This table gives calculated distance to the site's neighbours, substitution energy and change in volume per atom for 6 antimony-doped crystals. The calculations used PBE+D3(BJ) and were run in CP2K.

```
crystal  crystal structure                      defect  mean distance to neighbours (Å)  substitution energy (eV)  change in volume (%)
SiSnC2                P3m1  Sb-doped, cell of 32 atoms                             2.10                       1.7                 -0.18
SnGeSiC                R3m  Sb-doped, cell of 28 atoms                             2.33                       1.4                  0.92
Ge3Sn                 P3m1  Sb-doped, cell of 36 atoms                             2.78                       0.5                  1.73
Al4AsP3                R3m  Sb-doped, cell of 32 atoms                             2.56                       1.2                  1.61
MgHgSe2              P-4m2  Sb-doped, cell of 32 atoms                             2.75                       2.3                  1.29
Te                  P3_121  Sb-doped, cell of 27 atoms                             2.95                      -0.1                 -0.61
```

Ordering the crystals by rising distance to the site's neighbours puts them roughly in order of falling substitution energy. Sb-doped MgHgSe2 and Sb-doped SnGeSiC are an exception. Sb-doped MgHgSe2 has a larger distance to the site's neighbours than Sb-doped SnGeSiC (2.75 Å and 2.33 Å), but a higher substitution energy (2.3 eV and 1.4 eV). Sb-doped Ge3Sn and Sb-doped MgHgSe2 are almost level in distance to the site's neighbours, at 2.78 Å and 2.75 Å. In substitution energy they are well apart, at 0.5 eV and 2.3 eV. These energies are for neutral defects, taking the pure elements as the source and sink of atoms.